For 14 chlorine-doped crystals, the table gives the change in volume per atom and distance to the site's neighbours. The values come from calculations with PET-OMat-S, carried out in UPET.

```
crystal      crystal structure                                                                defect  change in volume (%)  mean distance to neighbours (Å)
KB6                      Pm-3m                                            Cl-doped, cell of 28 atoms                  5.63                           2.2749
RbSn2AsBr2               P-6m2                                            Cl-doped, cell of 24 atoms                 −0.91                           3.3061
PdTe2                CdI2 type  Cl-doped, +0.8% biaxial strain in the (0001) plane, cell of 27 atoms                 −0.19                           2.7144
MgZn2Cd3Te6               P3m1                                            Cl-doped, cell of 36 atoms                  0.42                           2.9946
Zn2SeS                    P3m1    Cl-doped, +1% biaxial strain in the (0001) plane, cell of 36 atoms                  0.57                           2.6708
CaS                       R-3m   Cl-doped, +1.2% biaxial strain in the (111) plane, cell of 32 atoms                 −0.14                           2.9680
SrLi4Se2I2              P4/mmm                                            Cl-doped, cell of 36 atoms                 −1.56                           3.1785
Mg2ZnCdS4                  R3m                                            Cl-doped, cell of 32 atoms                  0.73                           2.6478
AlInS3                     R-3                                            Cl-doped, cell of 30 atoms                  1.37                           2.7947
Nb3S4                   P6_3/m                                            Cl-doped, cell of 28 atoms                  0.94                           2.6918
Li2S                      Immm   Cl-doped, +3.6% biaxial strain in the (110) plane, cell of 48 atoms                  0.91                           2.6907
MgSc2Se4              I4_1/amd                                            Cl-doped, cell of 28 atoms                 −0.27                           2.7893
PbSe2                   I4/mcm                                            Cl-doped, cell of 24 atoms                  0.42                           3.0018
Mg2Cd3Te5                  R3m                                            Cl-doped, cell of 30 atoms                 −0.05                           2.9516
```

The distance to the site's neighbours ranges from 2.2749 Å for Cl-doped KB6 to 3.3061 Å for Cl-doped RbSn2AsBr2. The change in volume per atom and the distance to the site's neighbours broadly run in opposite directions. Cl-doped PbSe2 and Cl-doped MgSc2Se4 form an exception. The change in volume per atom of Cl-doped PbSe2 (0.42 %) is larger than that of Cl-doped MgSc2Se4 (−0.27 %). Even so, the distance to the site's neighbours of Cl-doped PbSe2 (3.0018 Å) is larger than that of Cl-doped MgSc2Se4 (2.7893 Å).